### Calculated maximum zone-centre phonon frequency without LO shift, elastic constant C12, volume per atom and elastic constant C11 for crystals that contain arsenic

For this table I ran MACE with MACE-MPA-0 on 12 crystals that contain arsenic and took their maximum zone-centre phonon frequency without LO shift, elastic constant C12, volume per atom and elastic constant C11 from the output.

```
crystal            max. phonon at Γ, no LO shift (cm⁻¹)  C12 (GPa)  volume per atom (Å³)  C11 (GPa)
Cd2AsCl (R-3m)                                    143.8         40                  25.0         52
Rb2Ca2SbAs (P4mm)                                 188.6          8                  37.4         43
YScAs2 (P4/mmm)                                   222.0         60                  23.0        144
Ga3SbAs4 (P3m1)                                   244.2         39                  26.1         85
WAs2 (P6_3/mmc)                                   280.2         43                  18.9        173
GaAlAs2 (P-4m2)                                   331.1         32                  23.6        130
Al3In3AsP5 (P3m1)                                 419.8         60                  24.0        124
Ni6BAs2 (P-62m)                                   436.8        143                  11.1        269
In2BAsP2 (I-4m2)                                  443.6         36                  21.7         95
ScAlAsN (P3m1)                                    583.3         92                  18.3        135
Al2Ga3As2N3 (R3m)                                 627.1         56                  15.4        126
Al4Sb2AsN (R3m)                                   657.9         97                  22.8         23
```

I get the highest maximum zone-centre phonon frequency without LO shift for Al4Sb2AsN (657.9 cm⁻¹) and the lowest maximum zone-centre phonon frequency without LO shift for Cd2AsCl (143.8 cm⁻¹). Where the volume per atom is larger, the maximum zone-centre phonon frequency without LO shift is mostly lower.

I'd point out Al4Sb2AsN and Ni6BAs2 as a counterexample. Al4Sb2AsN has a volume per atom of 22.8 Å³ and Ni6BAs2 one of 11.1 Å³, while their maximum zone-centre phonon frequencies without LO shift are 657.9 cm⁻¹ and 436.8 cm⁻¹, so the maximum zone-centre phonon frequency without LO shift of Al4Sb2AsN is higher. Split by whether they contain nitrogen, the crystals give mean maximum zone-centre phonon frequencies without LO shift of 622.8 cm⁻¹ (those 3) and 301.1 cm⁻¹ (the rest).

One caveat: calculations of this sort cannot confirm that every crystal here can be made, and some are only known on paper.